## Films that contain sulfur: calculated surface energy, minimum direct gap, electron affinity and mean nearest-neighbour distance

The surface energy, minimum direct gap, electron affinity and mean nearest-neighbour distance shown in the table for 9 films that contain sulfur are not measured but computed, using PBEsol as implemented in GPAW.

| crystal | crystal structure | film | surface energy (J/m²) | minimum direct gap (eV) | electron affinity (eV) | mean nearest-neighbour distance (Å) |
|---|---|---|---|---|---|---|
| Pb2TeS(11-20) | P3m1 | 6.5 Å | 0.458 | 0.5 | 4.186 | 2.7655 |
| Pb2SeS(100) | Pmn2_1 | 4.3 Å | 0.250 | 1.7 | 3.269 | 2.7532 |
| TlS(100) | I4/mcm | 7.7 Å | 0.179 | 1.3 | 4.428 | 2.6950 |
| CdPbSeS(11-20) | R3m | 4.1 Å | 0.247 | 2.1 | 3.374 | 2.5650 |
| HgS(110) | zinc blende | 16.6 Å | 0.252 | 0.3 | 5.258 | 2.5061 |
| LiGaS2(010) | Pna2_1 | 15.8 Å | 0.535 | 2.9 | 3.497 | 2.2964 |
| GaCuS2(110) | I-42d | 7.5 Å | 0.548 | 1.4 | 4.015 | 2.2380 |
| SiS2(110) | I-42d | 11.4 Å | 0.696 | 2.4 | 4.344 | 2.0972 |
| CaSO4(001) | Cmcm | 10.5 Å | 0.356 | 6.2 | 1.607 | 1.6261 |

As a tendency, the crystals whose minimum direct gap is larger show a smaller electron affinity, even if a few do not fit. LiGaS2(010) and Pb2SeS(100) run against this tendency. LiGaS2(010) has the larger minimum direct gap (2.9 eV against 1.7 eV), while its electron affinity of 3.497 eV is larger than the 3.269 eV of Pb2SeS(100). The two ends of the table in electron affinity are HgS(110), with 5.258 eV, and CaSO4(001), with 1.607 eV, the former having the largest electron affinity and the latter the smallest electron affinity.